Here we look at 10 crystals of space group P-3m1. For each one, the table gives the density of states near the Fermi level, volume per atom and density, calculated with optB86b-vdW using VASP 6.6.1.

| crystal | DOS within 0.2 eV of the Fermi level (states/eV per atom) | volume per atom (Å³) | density (g/cm³) |
|---|---|---|---|
| AlBP2 | 0.294 | 13.93 | 3.0 |
| Y3Mg2Zn | 1.183 | 25.10 | 4.2 |
| SrSi2Sn2 | 0.259 | 26.72 | 4.7 |
| AlBAs2 | 0.346 | 16.16 | 4.8 |
| TiNbAlC | 0.311 | 14.25 | 5.2 |
| GaTlTeSe | 0.140 | 30.29 | 6.6 |
| CoCuSn2 | 0.648 | 17.69 | 8.4 |
| NbMoN2 | 0.412 | 10.45 | 8.6 |
| Al3Pt2 | 0.175 | 16.11 | 9.7 |
| PdPtSn2 | 0.424 | 20.30 | 11.0 |

Of all the crystals in the table, Y3Mg2Zn has the highest density of states near the Fermi level, 1.183 states/eV per atom, and GaTlTeSe has the lowest, 0.140 states/eV per atom. The density of states near the Fermi level does not follow the volume per atom in any clear way for these crystals.